Calculated band gap and mean nearest-neighbour distance of sheets that contain carbon

Below are the band gap and mean nearest-neighbour distance of 8 sheets that contain carbon. They come from rev-vdW-DF2 calculations in CP2K 2026.2.

```
crystal,band gap (eV),mean nearest-neighbour distance (Å)
TaSbC2,1.2,2.104
SiSnCS,0.9,2.028
NbSbC2,0.8,2.113
VSbC2,0.6,2.016
AuC12,0.0,1.575
CdC12,0.0,1.609
MgC12,0.0,1.609
NaC12,0.0,1.587
```

The mean nearest-neighbour distance is largest for NbSbC2, at 2.113 Å, and smallest for AuC12, at 1.575 Å. Band gap and mean nearest-neighbour distance mostly rise together. A larger band gap usually comes with a larger mean nearest-neighbour distance. TaSbC2 and NbSbC2 go against this trend. The band gap of TaSbC2 is larger (1.2 eV against 0.8 eV). Yet its mean nearest-neighbour distance is smaller: 2.104 Å against 2.113 Å.